The table lists the volume per atom and minimum optical phonon frequency of 11 crystals of three elements, calculated with GFN1-xTB in tblite 0.8.0. Mean atomic masses need no calculation of the kind above. They are read off the chemical formula.

| crystal | mean atomic mass (u) | volume per atom (Å³) | min. optical phonon at Γ (cm⁻¹) |
|---|---|---|---|
| Ti3VC4 (I4/mmm) | 30 | 9.3 | 248 |
| Si5PbN8 (I-4) | 33 | 11.3 | 122 |
| W3MoS8 (P-6m2) | 75 | 17.1 | 15 |
| Al3AsP2 (Pmm2) | 36 | 21.4 | 63 |
| CuAgCl2 (R3m) | 61 | 23.7 | 41 |
| AlIn4P5 (I-4m2) | 64 | 25.4 | 47 |
| In7AsP6 (Cm) | 76 | 26.8 | 35 |
| In3AsP2 (C222) | 80 | 27.0 | 39 |
| In5As2P3 (I-4m2) | 82 | 27.1 | 30 |
| In4SbP3 (I-42m) | 84 | 28.1 | 26 |
| SiGeSn3 (R3m) | 91 | 29.1 | 21 |

The minimum optical phonon frequency ranges from 15 cm⁻¹ for W3MoS8 to 248 cm⁻¹ for Ti3VC4. The mean atomic mass and the minimum optical phonon frequency tend to move in opposite directions: a higher mean atomic mass usually comes with a lower minimum optical phonon frequency. In5As2P3 and W3MoS8 run counter to this tendency. The mean atomic mass of In5As2P3 (82 u) exceeds that of W3MoS8 (75 u), whereas the minimum optical phonon frequency of In5As2P3 (30 cm⁻¹) is higher than that of W3MoS8 (15 cm⁻¹).